# Computed band gap, effective hole mass, effective electron mass and mean nearest-neighbour distance for crystals of space group P3m1 that contain sulfur

Using VASP with r2SCAN, we computed the band gap, effective hole mass, effective electron mass and mean nearest-neighbour distance of 13 crystals of space group P3m1 that contain sulfur, and the table reports the results.

| crystal | band gap (eV) | hole mass (mₑ) | electron mass (mₑ) | mean nearest-neighbour distance (Å) |
|---|---|---|---|---|
| Cd6Te3Se2S | 0.5 | 0.25 | 0.09 | 2.690 |
| Zn2CdHg3S6 | 0.6 | 0.29 | 0.09 | 2.444 |
| Cd6TeSe3S2 | 0.3 | 0.30 | 0.10 | 2.619 |
| Cd6SeS5 | 1.3 | 0.45 | 0.14 | 2.558 |
| Zn2CdS3 | 1.9 | 0.56 | 0.18 | 2.361 |
| MgPbSeS | 1.3 | 0.61 | 0.45 | 2.584 |
| CaHfS3 | 1.4 | 0.67 | 0.95 | 2.615 |
| Zn4CdS5 | 1.9 | 0.68 | 0.23 | 2.349 |
| SrHfS3 | 1.5 | 0.69 | 0.86 | 2.638 |
| Li4Se3S | 0.6 | 0.77 | 0.36 | 2.520 |
| Na12Zn2SeS7 | 2.6 | 0.85 | 0.29 | 2.600 |
| BaHfS3 | 1.7 | 0.87 | 0.91 | 2.669 |
| YAgS2 | 2.5 | 1.00 | 0.93 | 2.565 |

Along CaHfS3 0.95 mₑ, SrHfS3 0.86 mₑ, BaHfS3 0.91 mₑ, where a single element moves down its group, the effective electron mass neither rises nor falls consistently. As a rule, though not without exceptions, the crystals with the larger effective electron masses also show the larger effective hole masses. Compared with Na12Zn2SeS7, CaHfS3 has a larger effective electron mass (0.95 mₑ versus 0.29 mₑ) but an effective hole mass that is smaller (0.67 mₑ versus 0.85 mₑ), contrary to the general tendency. A mean effective electron mass of 0.91 mₑ is found for the 3 crystals that contain hafnium, compared with 0.29 mₑ for the rest.